# Table of density of states near the Fermi level, change in volume per atom and distance to the site's neighbours for point defects in crystals that contain hafnium

Listed here are 19 point defects in crystals that contain hafnium with their density of states near the Fermi level, change in volume per atom and distance to the site's neighbours. The values come from calculations with r2SCAN, run in VASP.

\begin{tabular}{lrrrrr}
\hline
crystal & crystal structure & defect & DOS within 0.4 eV of the Fermi level (states/eV per atom) & change in volume (\%) & mean distance to neighbours (Å) \\
\hline
HfCo2 & cubic Laves & Ni-doped, cell of 24 atoms & 0.8 & -0.188 & 2.448 \\
HfBe2 & P6/mmm & Ga-doped, cell of 36 atoms & 0.5 & 1.143 & 2.250 \\
Hf4Ti3N7 & R-3m & 14.3\% O & 0.4 & 0.250 & 2.266 \\
HfTi2CN2 & Imm2 & Pb-doped, cell of 30 atoms & 0.3 & 4.065 & 2.365 \\
HfWO4 & Pc & Cl-doped, cell of 24 atoms & 0.3 & 4.016 & 2.490 \\
Zr2HfN3 & I4/mmm & O-doped, cell of 30 atoms & 0.3 & 0.029 & 2.342 \\
HfTaB2 & P4/mmm & N-doped, cell of 32 atoms & 0.3 & -1.102 & 2.293 \\
ZrHf3N4 & Pm-3m & C-doped, cell of 32 atoms & 0.3 & 0.520 & 2.249 \\
ZrHfN2 & Pm & 16.7\% C & 0.3 & 1.327 & 2.274 \\
HfNbC2 & R-3m & Ti-doped, cell of 28 atoms & 0.3 & -0.520 & 2.236 \\
Hf4CN3 & Pm-3m & Ta-doped, cell of 32 atoms & 0.3 & -0.584 & 2.269 \\
HfTiCN & P4mm & 25\% Zr & 0.3 & 0.713 & 2.256 \\
Hf3CN2 & P-3m1 & S-doped, cell of 24 atoms & 0.2 & 3.909 & 2.470 \\
SrHfSb2 & R-3m & Se-doped, cell of 28 atoms & 0.2 & -1.418 & 3.075 \\
ZrHfAl4C5 & R3m & B-doped, cell of 33 atoms & 0.2 & 1.379 & 2.074 \\
HfMoN2 & P-6 & 11.1\% Zr & 0.2 & 0.152 & 2.117 \\
HfTiC2 & R-3m & O-doped, cell of 28 atoms & 0.1 & -0.127 & 2.308 \\
ZrHf2C3 & P-3m1 & P-doped, cell of 24 atoms & 0.1 & 3.412 & 2.466 \\
HfTeO & P3m1 & 11.1\% N & 0.1 & 1.951 & 2.081 \\
\hline
\end{tabular}

The change in volume per atom gives little guide to the distance to the site's neighbours here. Se-doped SrHfSb2 shows the largest distance to the site's neighbours in the table (3.075 Å), while B-doped ZrHfAl4C5 shows the smallest (2.074 Å).